Computed band gaps of crystals that contain silver

This table covers 6 crystals that contain silver. The columns give band gaps, calculated with AM05 using ABINIT 10.8.3. These calculations start from structures already relaxed with r2SCAN. The mean atomic mass comes directly from the formula, not from the calculations.

| crystal | mean atomic mass (u) | band gap (eV) |
|---|---|---|
| Ag2SnPbO4 (P-6m2) | 76 | 0.2 |
| AlAgO2 (P6_3/mmc) | 42 | 1.5 |
| In3Ag2Sn (C2/m) | 113 | 0.0 |
| GaAgTe2 (I-42d) | 108 | 0.3 |
| AgAuTe4 (P2/c) | 136 | 0.0 |
| GaAgSe2 (I-42d) | 84 | 0.3 |

Sorting by the mean atomic mass roughly sorts the crystals by the band gap in reverse. One exception involves GaAgTe2 and Ag2SnPbO4. Of the two, GaAgTe2 has the higher mean atomic mass, 108 u to 76 u. Its band gap, at 0.3 eV, is larger than the 0.2 eV of Ag2SnPbO4.